Calculated values of minimum optical phonon frequency and mean nearest-neighbour distance follow for 10 crystals that contain nickel. Method: PET-MAD-S 1.6. Program: UPET. The mean atomic mass is not a calculated result. It follows from the formula.

| crystal | structure | min. optical phonon at Γ (cm⁻¹) | mean nearest-neighbour distance (Å) | mean atomic mass (u) |
|---|---|---|---|---|
| NiB | Cmcm | 188 | 1.93 | 35 |
| CoNiSi4 | P4/mmm | 196 | 2.30 | 38 |
| Ti2Ni | antifluorite | 205 | 2.51 | 51 |
| AlNiCu2 | F-43m | 174 | 2.47 | 53 |
| NiPdSi2 | P4mm | 138 | 2.36 | 55 |
| Ni2SeS | P-6m2 | 98 | 2.41 | 57 |
| NiCu2 | I4/mmm | 157 | 2.48 | 62 |
| KNi2Se2 | I4/mmm | −34 | 2.57 | 63 |
| HfTiNi2Sn2 | Pmn2_1 | 78 | 2.56 | 97 |
| Rb2NiTe2 | Immm | 44 | 2.99 | 97 |

Ti2Ni has the highest minimum optical phonon frequency in the table, at 205 cm⁻¹. KNi2Se2 has the lowest, at −34 cm⁻¹. Crystals with a higher mean atomic mass mostly have a lower minimum optical phonon frequency. Ti2Ni and NiB go against this. Ti2Ni has the higher mean atomic mass (51 u against 35 u), yet its minimum optical phonon frequency is higher: 205 cm⁻¹ against 188 cm⁻¹.

Read negative values as imaginary frequencies. Any such value means this form of the structure is not stable.